### Calculated degree of spin polarisation near the Fermi level, net spin moment per atom and density of states near the Fermi level for crystals that contain calcium

The table lists the degree of spin polarisation near the Fermi level, net spin moment per atom and density of states near the Fermi level of 6 crystals that contain calcium, calculated with LDA in VASP 6.6.1. The structures were relaxed beforehand with PBEsol.

```json
[
  {"crystal": "CaMn2CdBi4 (Pmm2)", "degree of spin polarisation (%)": 2.88, "net moment per atom (μB)": 0.019, "DOS within 0.2 eV of the Fermi level (states/eV per atom)": 0.6},
  {"crystal": "CaY2CrO6 (R-3)", "degree of spin polarisation (%)": 100.00, "net moment per atom (μB)": 0.200, "DOS within 0.2 eV of the Fermi level (states/eV per atom)": 0.6},
  {"crystal": "Ca2FePbO6 (I4/m)", "degree of spin polarisation (%)": 77.93, "net moment per atom (μB)": 0.218, "DOS within 0.2 eV of the Fermi level (states/eV per atom)": 0.6},
  {"crystal": "CaCo2As2 (I4/mmm)", "degree of spin polarisation (%)": 14.81, "net moment per atom (μB)": 0.238, "DOS within 0.2 eV of the Fermi level (states/eV per atom)": 0.7},
  {"crystal": "CaMnSi (P4/nmm)", "degree of spin polarisation (%)": 11.91, "net moment per atom (μB)": 0.538, "DOS within 0.2 eV of the Fermi level (states/eV per atom)": 0.7},
  {"crystal": "CaZrMn2Co2 (Imm2)", "degree of spin polarisation (%)": 3.80, "net moment per atom (μB)": 0.625, "DOS within 0.2 eV of the Fermi level (states/eV per atom)": 1.2}
]
```

Density of states near the Fermi level and net spin moment per atom mostly rise together here. The net spin moment per atom is largest for CaZrMn2Co2 (0.625 μB) and smallest for CaMn2CdBi4 (0.019 μB).